The values of ionisation energy and electron affinity shown here for 11 films that contain aluminium were obtained from calculations with RPBE, run in GPAW 26.7.0. Before these calculations, all structures were relaxed with PBEsol.

```json
[
  {"crystal": "Al2O3(0001)", "crystal structure": "R-3c", "film": "8.7 Å", "ionisation energy (eV)": 6.4, "electron affinity (eV)": 1.6},
  {"crystal": "AlIn2P3(010)", "crystal structure": "Imm2", "film": "6.1 Å", "ionisation energy (eV)": 5.2, "electron affinity (eV)": 4.5},
  {"crystal": "AlGa3As2P2(010)", "crystal structure": "Cm", "film": "5.9 Å", "ionisation energy (eV)": 5.1, "electron affinity (eV)": 4.8},
  {"crystal": "GaAlN2(001)", "crystal structure": "–", "film": "8 Å, Al at the surface", "ionisation energy (eV)": 4.8, "electron affinity (eV)": 2.4},
  {"crystal": "AlFeF5(100)", "crystal structure": "Immm", "film": "3.6 Å", "ionisation energy (eV)": 4.8, "electron affinity (eV)": 4.0},
  {"crystal": "AlN(11-20)", "crystal structure": "P6_3/mmc", "film": "9.9 Å", "ionisation energy (eV)": 4.5, "electron affinity (eV)": 2.4},
  {"crystal": "AlGa2Sb3(010)", "crystal structure": "Imm2", "film": "13.0 Å", "ionisation energy (eV)": 4.4, "electron affinity (eV)": 3.7},
  {"crystal": "Al3BiAs2(100)", "crystal structure": "I-4m2", "film": "10.4 Å", "ionisation energy (eV)": 4.3, "electron affinity (eV)": 4.2},
  {"crystal": "Sc2Al5Ga3N10(11-20)", "crystal structure": "–", "film": "8 Å, Sc at the surface", "ionisation energy (eV)": 4.2, "electron affinity (eV)": 1.9},
  {"crystal": "ScAlN2(001)", "crystal structure": "I4_1/amd", "film": "8.4 Å", "ionisation energy (eV)": 3.6, "electron affinity (eV)": 2.2},
  {"crystal": "NaAlSi(100)", "crystal structure": "P4/nmm", "film": "8.2 Å", "ionisation energy (eV)": 3.2, "electron affinity (eV)": 3.1}
]
```

Of all the entries, Al2O3(0001) reaches the highest ionisation energy and NaAlSi(100) the lowest, with 6.4 eV and 3.2 eV respectively. In this table, ionisation energy and electron affinity show no clear relation to each other.